### Formation energy, volume per atom and density of crystals of space group F-43m

Here we have 13 crystals of space group F-43m, and the table gives their formation energy, volume per atom and density as we calculate them with MACE-MPA-0 in MACE 0.3.16. One column is not a calculated result: the mean atomic mass, which we read off the formula.

```
crystal     formation energy (eV/atom)  volume per atom (Å³)  mean atomic mass (u)  density (g/cm³)
Li5BiO                          -0.869                 17.73                  37.1              3.5
CsRbPtCl6                       -1.378                 32.57                  69.6              3.5
Li2AlAg                         -0.254                 15.59                  37.2              4.0
CdZnS2                          -0.700                 23.14                  60.5              4.3
Cr4InAuS8                       -0.623                 19.35                  55.4              4.8
MgCr4CdSe8                      -0.648                 22.74                  69.7              5.1
KBaNbPbO6                       -2.226                 14.98                  57.3              6.3
SrTiSnPbO6                      -2.406                 13.13                  55.7              7.0
InCu2Ag                          0.085                 16.01                  87.4              9.1
Ni2CuSn                         -0.048                 13.38                  74.9              9.3
ScGaAgPt                        -0.562                 17.11                 104.4             10.1
Ni2AuBi                          0.306                 17.17                 130.8             12.7
Fe2PtPb                          0.289                 16.32                 128.5             13.1
```

If we compare any two crystals, the one with the higher mean atomic mass most often has the higher density as well. One exception shows up with CsRbPtCl6 and Cr4InAuS8: CsRbPtCl6 has the higher mean atomic mass (69.6 u against 55.4 u), and still its density is lower, 3.5 g/cm³ against 4.8 g/cm³. CsRbPtCl6 loses on density to Cr4InAuS8 despite its heavier atoms, because they are spread out more (32.57 Å³ per atom against 19.35 Å³). Density is mean atomic mass divided by volume per atom, and here the volume wins. Another pair that doesn't fit is CdZnS2 and SrTiSnPbO6. If you put their numbers side by side, the mean atomic mass is 60.5 u for CdZnS2 and 55.7 u for SrTiSnPbO6, so CdZnS2 has the higher mean atomic mass. The density, though, is 4.3 g/cm³ for CdZnS2 and 7.0 g/cm³ for SrTiSnPbO6, which makes it lower for CdZnS2. Why is CdZnS2 less dense than SrTiSnPbO6 when its atoms are heavier? It comes down to room. The volume per atom of CdZnS2 is 23.14 Å³, while that of SrTiSnPbO6 is 13.13 Å³, and density is mass over volume per atom.